Crystals of space group R-3m: maximum zone-centre phonon frequency without LO shift, minimum optical phonon frequency, formation energy and volume per atom

We calculated the maximum zone-centre phonon frequency without LO shift, minimum optical phonon frequency, formation energy and volume per atom of 11 crystals of space group R-3m with PBEsol. The calculations used VASP 6.6.1. The table gives the results.

| crystal | max. phonon at Γ, no LO shift (cm⁻¹) | min. optical phonon at Γ (cm⁻¹) | formation energy (eV/atom) | volume per atom (Å³) |
|---|---|---|---|---|
| NbMo | 234.3 | 176.5 | 0.2658 | 16.757 |
| CuPtO2 | 612.7 | 150.1 | −0.5261 | 10.895 |
| NiAg | 249.1 | 113.6 | 0.2675 | 13.530 |
| SrZrN2 | 586.4 | 101.7 | −1.4910 | 14.288 |
| Sc4InN5 | 638.5 | 100.4 | −1.6241 | 11.470 |
| ZnSnN2 | 547.1 | 69.3 | 0.1447 | 11.168 |
| ScInS2 | 315.4 | 51.5 | −1.3368 | 21.611 |
| AgAu3Se2 | 158.4 | 45.1 | 0.0974 | 19.757 |
| Ge3SnTe4 | 159.0 | −61.6 | −0.1337 | 27.012 |
| In3AgO2 | 477.6 | −81.3 | −0.3151 | 21.083 |
| NaAs3 | 342.1 | −84.5 | 0.3741 | 33.078 |

Crystals with a higher minimum optical phonon frequency tend to have a smaller volume per atom. NbMo and ZnSnN2 go against this trend. The minimum optical phonon frequency of NbMo is higher (176.5 cm⁻¹ against 69.3 cm⁻¹). Yet its volume per atom is larger: 16.757 Å³ against 11.168 Å³. The minimum optical phonon frequency ranges from −84.5 cm⁻¹ for NaAs3 to 176.5 cm⁻¹ for NbMo. The table lists phonon frequencies. A negative value stands for an imaginary frequency. Such a mode shows that the structure is unstable in this form.